## Films with (110) faces compared by mean nearest-neighbour distance, minimum direct gap and electron affinity

For a first look at films with (110) faces, the table shows the mean nearest-neighbour distance, minimum direct gap and electron affinity of 7 of them, as calculated with PBEsol in GPAW.

| crystal | crystal structure | film | mean nearest-neighbour distance (Å) | minimum direct gap (eV) | electron affinity (eV) |
|---|---|---|---|---|---|
| SnS(110) | rock salt | 8.1 Å | 2.6330 | 0.9 | 3.8 |
| PbSnS2(110) | P4/mmm | 11.8 Å | 2.6283 | 1.0 | 3.3 |
| Nb2O5(110) | C2/m | 11.0 Å | 1.8243 | 2.5 | 4.3 |
| InAgSe2(110) | I-42d | 6.4 Å | 2.5513 | 1.3 | 4.4 |
| PbS(110) | rock salt | 12.5 Å | 2.7452 | 1.0 | 3.6 |
| CdSnAs2(110) | I-42d | 6.5 Å | 2.5944 | 0.6 | 4.7 |
| SrTe(110) | – | 9 Å, Sr at the surface | 3.2081 | 1.9 | 2.6 |

As a general tendency, the electron affinity is smaller where the mean nearest-neighbour distance is larger. CdSnAs2(110) and Nb2O5(110) go against this. With 2.5944 Å, CdSnAs2(110) has the larger mean nearest-neighbour distance (for Nb2O5(110) it is 1.8243 Å), but the electron affinity of CdSnAs2(110), 4.7 eV, is larger than that of Nb2O5(110), 4.3 eV. The largest electron affinity belongs to CdSnAs2(110) (4.7 eV), and the smallest to SrTe(110) (2.6 eV).